This exercise uses calculated data for 11 crystals that contain barium. The table gives density of states near the Fermi level and volume per atom, obtained with PBE in VASP 6.6.1. With PBE, calculated volumes are usually slightly too large. This makes the densities slightly too low. We should keep one limit in mind. The calculations say nothing about whether each crystal can be made. Some are purely theoretical.

```
crystal,structure,DOS within 0.2 eV of the Fermi level (states/eV per atom),volume per atom (Å³)
Ba2VAlS6,P4/mmm,0.524,21.86
BaSi2,I4_1/amd,0.328,25.74
BaSrCu2O4,Amm2,0.183,16.08
BaSrSb,Imm2,0.460,41.45
BaGaCuH6,F-43m,0.125,11.95
BaSrTi2S6,P4/mmm,0.251,22.22
BaCuO2,Cmcm,0.183,17.20
Ba3La2Bi3,P-4m2,1.226,41.71
Ba3Mg2Bi3,P-4m2,0.390,40.12
BaAu4P2,R-3m,0.228,21.49
Ba2Zr2Te3Se3,P-6m2,0.330,32.49
```

Look at the column for the density of states near the Fermi level. Its largest entry, 1.226 states/eV per atom, is that of Ba3La2Bi3. Its smallest entry, 0.125 states/eV per atom, is that of BaGaCuH6. The density of states near the Fermi level and the volume per atom go roughly hand in hand here. A higher density of states near the Fermi level generally comes with a larger volume per atom. An example against the trend is Ba2VAlS6 compared with Ba2Zr2Te3Se3. With 0.524 states/eV per atom against 0.330 states/eV per atom, Ba2VAlS6 has the higher density of states near the Fermi level. Its volume per atom, however, is smaller: 21.86 Å³ against 32.49 Å³. Of the crystals in the table, 3 contain copper. Their average density of states near the Fermi level is 0.164 states/eV per atom. For the remaining crystals the average is 0.467 states/eV per atom.